We look at 9 crystals that contain molybdenum in this table. The formation energy and product of resistivity and mean free path were calculated with PBEsol, using VASP. Unlike the other columns, the mean atomic mass depends only on the formula.

| crystal | structure | formation energy (eV/atom) | resistivity × mean free path (×10⁻¹⁶ Ω m²) | mean atomic mass (u) |
|---|---|---|---|---|
| WMo2 | P4/mmm | -0.0084 | 6.660 | 125.25 |
| Pd5Mo | P-62m | -0.0836 | 12.641 | 104.68 |
| TaMo3 | P4/mmm | -0.1265 | 7.210 | 117.20 |
| HfTaMo2 | P4/mmm | -0.0888 | 5.188 | 137.84 |
| Ti3MoSi2 | Fmm2 | -0.6900 | 13.109 | 49.29 |
| TiMo | P2_1/m | -0.0994 | 7.377 | 71.91 |
| TaMo2 | P4/mmm | -0.1539 | 7.663 | 124.28 |
| Al4CuMo | I4/mmm | -0.1829 | 23.822 | 44.57 |
| Ta3Mo2 | I4/mmm | -0.1657 | 6.653 | 146.95 |

Al4CuMo has the largest product of resistivity and mean free path in the table, at 23.822 ×10⁻¹⁶ Ω m². HfTaMo2 has the smallest product of resistivity and mean free path, at 5.188 ×10⁻¹⁶ Ω m². In most cases a higher mean atomic mass goes with a smaller product of resistivity and mean free path. The tendency does not always hold. For Pd5Mo the mean atomic mass is 104.68 u, for TiMo it is 71.91 u. The product of resistivity and mean free path of Pd5Mo is 12.641 ×10⁻¹⁶ Ω m², which is larger than the 7.377 ×10⁻¹⁶ Ω m² of TiMo. Among the crystals that contain tantalum, 4 in all, the mean product of resistivity and mean free path is 6.678 ×10⁻¹⁶ Ω m². Among the others it is 12.722 ×10⁻¹⁶ Ω m².